### Calculated density of states near the Fermi level and defect formation energy of point defects in crystals that contain boron

For 13 point defects in crystals that contain boron, the density of states near the Fermi level and defect formation energy were calculated with the unnamed plane-wave code at the PBE level and are given in the table.

```
crystal,crystal structure,defect,DOS within 0.4 eV of the Fermi level (states/eV per atom),defect formation energy (eV)
Nb2CrB2,P4/mbm,"N interstitial, cell of 31 atoms",0.439,-0.50
TiW2B6,R-3m,"W vacancy, cell of 35 atoms",0.351,-0.62
GaB6As,C2,"B vacancy (site 12 of 12), cell of 31 atoms",0.110,2.64
Al2RuB6,R-3m,"Al vacancy, cell of 35 atoms",0.249,-1.57
FeCoB2,Pmn2_1,"Co vacancy, cell of 31 atoms",0.649,1.65
TiCrMo2B4,Amm2,"Mo vacancy, cell of 23 atoms",0.468,3.39
LaB5C,P4mm,"B vacancy (1-fold site), cell of 55 atoms",0.189,0.89
W2B,I4/mcm,"N interstitial, −2% biaxial strain in the (001) plane, cell of 25 atoms",0.521,2.74
AlBSb2,R3m,"Sb vacancy (next to 1 Al and 3 B), cell of 27 atoms",0.217,3.30
FeNiB2,Pmn2_1,"Fe vacancy, cell of 31 atoms",0.437,1.61
Ni2B,I4/mcm,"N interstitial, cell of 25 atoms",0.544,2.06
TiB,Pnma,"B vacancy, cell of 31 atoms",0.608,1.64
ScNbB2,Pmn2_1,"B vacancy (site 2 of 2), cell of 31 atoms",0.587,2.81
```

The defect formation energy ranges from -1.57 eV for the Al vacancy in Al2RuB6 to 3.39 eV for the Mo vacancy in TiCrMo2B4. The values show no clear connection between defect formation energy and density of states near the Fermi level. The defect energies refer to neutral defects, with atoms exchanged with the pure elements.